# Density, mean nearest-neighbour distance and formation energy for a set of crystals of space group Pmc2_1

For 16 crystals of space group Pmc2_1, density, mean nearest-neighbour distance and formation energy were computed with SevenNet 0.13.0 at the SevenNet-0 level and are collected below. No calculation enters the mean atomic mass, which is fixed by the formula.

| crystal | density (g/cm³) | mean nearest-neighbour distance (Å) | mean atomic mass (u) | formation energy (eV/atom) |
|---|---|---|---|---|
| Cd2TeSe | 5.4 | 2.742 | 107.8 | -0.552 |
| HfWSi2 | 11.1 | 2.579 | 104.6 | -0.503 |
| VNiPt2Si2 | 11.2 | 2.425 | 92.7 | -0.593 |
| HfCo2WSi2 | 10.9 | 2.405 | 89.4 | -0.697 |
| ZrWSi2 | 8.6 | 2.581 | 82.8 | -0.523 |
| CoAuSi2 | 9.1 | 2.348 | 78.0 | -0.306 |
| NiIrSi2 | 9.6 | 2.360 | 76.8 | -0.637 |
| HfCo2MoSi2 | 9.1 | 2.396 | 74.7 | -0.749 |
| HfNbCo2Si2 | 8.8 | 2.432 | 74.2 | -0.806 |
| TiWSi2 | 8.2 | 2.527 | 72.0 | -0.552 |
| Zn2SeS | 4.6 | 2.396 | 60.4 | -0.757 |
| GaInN2 | 6.4 | 2.025 | 53.1 | -0.194 |
| ZnCdO2 | 6.0 | 2.059 | 52.4 | -1.243 |
| TiSiC2 | 3.6 | 1.910 | 25.0 | -0.249 |
| LiHS | 1.4 | 1.729 | 13.3 | -0.789 |
| LiHO | 1.6 | 1.325 | 8.0 | -1.574 |

The data show a tendency for mean nearest-neighbour distance to be larger where mean atomic mass is higher. This does not hold for CoAuSi2 and TiWSi2: CoAuSi2 has the higher mean atomic mass (78.0 u against 72.0 u), but its mean nearest-neighbour distance is smaller (2.348 Å against 2.527 Å). Likewise, VNiPt2Si2 shows a higher mean atomic mass than ZrWSi2 (92.7 u versus 82.8 u), while its mean nearest-neighbour distance (2.425 Å) is smaller than that of ZrWSi2 (2.581 Å). The series TiWSi2 2.527 Å, ZrWSi2 2.581 Å, HfWSi2 2.579 Å shows no steady rise or fall of mean nearest-neighbour distance down the group.